The table below lists the calculated maximum shift of a host atom and outward shift of the neighbours of 7 hafnium vacancies, obtained with PET-MAD-S 1.6 in UPET 0.3.1.

| crystal | crystal structure | defect | max. shift of a host atom (Å) | mean outward shift of neighbours (Å) |
|---|---|---|---|---|
| Hf2S | P6_3/mmc | Hf vacancy, cell of 23 atoms | 0.06 | 0.019 |
| Hf2TiAlC4 | Pmmm | Hf vacancy, cell of 31 atoms | 0.07 | 0.038 |
| Hf2Ti4C3N3 | Cm | Hf vacancy (next to 2 C and 4 N), cell of 35 atoms | 0.14 | 0.061 |
| HfTiCN | R3m | Hf vacancy, cell of 27 atoms | 0.10 | 0.079 |
| Hf2TiN3 | I4/mmm | Hf vacancy, cell of 29 atoms | 0.14 | 0.092 |
| HfN | NiAs type | Hf vacancy, cell of 35 atoms | 0.12 | 0.108 |
| Hf8C3N5 | C2/m | Hf vacancy (site 2 of 4), cell of 31 atoms | 0.16 | 0.126 |

Next, set outward shift of the neighbours against maximum shift of a host atom. On the whole, the crystals with a larger outward shift of the neighbours are those with a larger maximum shift of a host atom. Compare the Hf vacancy in HfN with the Hf vacancy in Hf2Ti4C3N3. With 0.108 Å against 0.061 Å, the Hf vacancy in HfN has the larger outward shift of the neighbours, and still its maximum shift of a host atom is smaller: 0.12 Å against 0.14 Å. At the top of the range stands the Hf vacancy in Hf8C3N5, with a maximum shift of a host atom of 0.16 Å. At the bottom stands the Hf vacancy in Hf2S, with 0.06 Å.